### Formation energy, density of states near the Fermi level and Fermi velocity in a set of crystals of three elements

For this part of the report we calculated the formation energy, density of states near the Fermi level and Fermi velocity of 21 crystals of three elements using PBEsol in Quantum ESPRESSO 7.5, and the results are collected in the table. The mean atomic mass column is simply worked out from each formula.

```
crystal                formation energy (eV/atom)  DOS within 0.2 eV of the Fermi level (states/eV per atom)  mean atomic mass (u)  mean Fermi velocity (×10⁵ m/s)
LiScSn (half-Heusler)                     -0.3883                                                      0.198                 56.87                             3.8
FeCoPd (P3m1)                              0.0935                                                      1.196                 73.73                             2.4
MgAuN (half-Heusler)                       0.2997                                                      0.277                 78.43                             3.1
Cu2AgPt (R-3m)                            -0.0162                                                      0.332                107.51                             9.0
Ti2SiSn (P-6m2)                           -0.4075                                                      0.813                 60.63                             4.0
La2CF (R-3m)                              -1.4894                                                      0.361                 77.21                             5.6
ZrTiS2 (P4mm)                             -1.5027                                                      0.767                 50.80                             4.2
MgCdAg2 (Heusler)                         -0.1873                                                      0.261                 88.11                            13.8
YZrPt2 (Amm2)                             -1.1074                                                      0.667                142.57                             4.0
Zr2CoCu (Pm)                              -0.2478                                                      0.891                 76.23                             2.3
NiCu2Ir (P4mm)                             0.0770                                                      1.047                 94.50                             2.8
SrPdO2 (P4/mmm)                           -1.6721                                                      0.518                 56.51                             2.5
MnCr2Co (P3m1)                             0.1690                                                      1.376                 54.47                             2.3
ScNbC2 (R-3m)                             -0.7028                                                      0.161                 40.47                             5.4
GaTlTe2 (P4/mmm)                          -0.0258                                                      0.581                132.33                             5.1
GaCu2Ag (F-43m)                            0.0024                                                      0.269                 76.17                            12.0
NaCdO2 (R-3m)                             -0.9664                                                      1.389                 41.85                             1.2
In2TeS (R-3m)                             -0.3451                                                      0.478                 97.32                             7.4
NbNi2Rh (P4/mmm)                          -0.3900                                                      0.496                 78.30                             2.4
LiInSe (P4/mmm)                           -0.4817                                                      0.340                 66.91                             7.2
Ta2CoMo (Heusler)                         -0.1241                                                      0.772                129.20                             3.4
```

Most of the time, the crystals whose Fermi velocity is higher are the ones whose density of states near the Fermi level is lower. In2TeS and LiScSn depart from this pattern. The Fermi velocity is higher for In2TeS (7.4 ×10⁵ m/s) than for LiScSn (3.8 ×10⁵ m/s), yet the density of states near the Fermi level of In2TeS, at 0.478 states/eV per atom, is higher than the 0.198 states/eV per atom found for LiScSn. The same thing happens with Ti2SiSn and NbNi2Rh. Even though Ti2SiSn has the higher Fermi velocity, at 4.0 ×10⁵ m/s versus 2.4 ×10⁵ m/s, its density of states near the Fermi level is higher: 0.813 states/eV per atom for Ti2SiSn and 0.496 states/eV per atom for NbNi2Rh. The 3 crystals that contain silver have a mean Fermi velocity of 11.6 ×10⁵ m/s, compared with 3.8 ×10⁵ m/s for the others.